Table of defect formation energy and maximum gap near the Fermi level: sulfur vacancies

The table below lists the defect formation energy and maximum gap near the Fermi level of 13 sulfur vacancies. I calculated all values with PBE in CP2K.

```
crystal     crystal structure                                                                                defect  defect formation energy (eV)  max. gap near the Fermi level (eV)
BiSb3Te3S3                  –                            S vacancy (next to 1 Bi and 2 Sb), sheet, cell of 19 atoms                           1.2                               0.458
Zn2Cd3SeS4                R3m                                             S vacancy (site 3 of 4), cell of 29 atoms                           3.2                               1.043
Cd3SeS2                  P3m1                                             S vacancy (site 2 of 2), cell of 23 atoms                           2.6                               1.069
SiGe3S8                    C2                                             S vacancy (site 3 of 4), cell of 23 atoms                           1.6                               1.100
ZrSO                   P4/nmm                                                           S vacancy, cell of 47 atoms                           2.9                               1.123
ScAgS2                    R3m                                             S vacancy (4-fold site), cell of 27 atoms                           2.8                               1.178
Zn3SeS2                    Cm  S vacancy (site 1 of 2), +1.2% biaxial strain in the (11-20) plane, cell of 23 atoms                           3.7                               1.232
Zn5CdS6                  P3m1                                             S vacancy (site 3 of 6), cell of 35 atoms                           3.2                               1.387
ZnS                    P6_3mc   S vacancy (site 1 of 2), +2.4% biaxial strain in the (0001) plane, cell of 31 atoms                           3.6                               1.557
CdZnS2                   P3m1                                   S vacancy (next to 3 Cd and 1 Zn), cell of 35 atoms                           1.9                               1.731
Mg2Zn3S5                  R3m                                             S vacancy (site 1 of 5), cell of 29 atoms                           3.8                               1.861
KInP2S7                    C2                                             S vacancy (site 4 of 4), cell of 32 atoms                           0.6                               1.948
LiHS                     Pcca                                             S vacancy (site 2 of 2), cell of 47 atoms                           2.3                               3.546
```

I find the largest maximum gap near the Fermi level for the S vacancy in LiHS (3.546 eV) and the smallest for the S vacancy in BiSb3Te3S3 (0.458 eV). The maximum gap near the Fermi level and the defect formation energy do not appear to be related in any clear way here. All defects here are neutral. Their energies refer to atoms exchanged with the pure elements.